Here is a table of 8 crystals of four elements with their band gap and maximum atomic spin moment, all calculated with TM in VASP 6.6.1.

| crystal | structure | band gap (eV) | max. spin moment of an atom (μB) |
|---|---|---|---|
| Ba2FePbO6 | Fm-3m | 0.0 | 2.77 |
| TaRuPb2O6 | P4/mmm | 0.0 | 0.75 |
| Sr2TiRuO6 | Fm-3m | 0.0 | 1.37 |
| Sr4WMoO8 | Cmmm | 0.0 | 1.51 |
| SrMnSeO6 | P312 | 1.1 | 2.66 |
| SrMnSO6 | P312 | 1.3 | 2.67 |
| MgV2ZnO6 | Amm2 | 1.5 | 0.99 |
| SrMnWO6 | P312 | 2.1 | 2.73 |

With maximum atomic spin moments of 2.77 μB and 2.73 μB, Ba2FePbO6 and SrMnWO6 are very close in maximum atomic spin moment. Their band gaps, 0.0 eV and 2.1 eV, are not. I could not see any consistent connection between the maximum atomic spin moments and the band gaps in this set.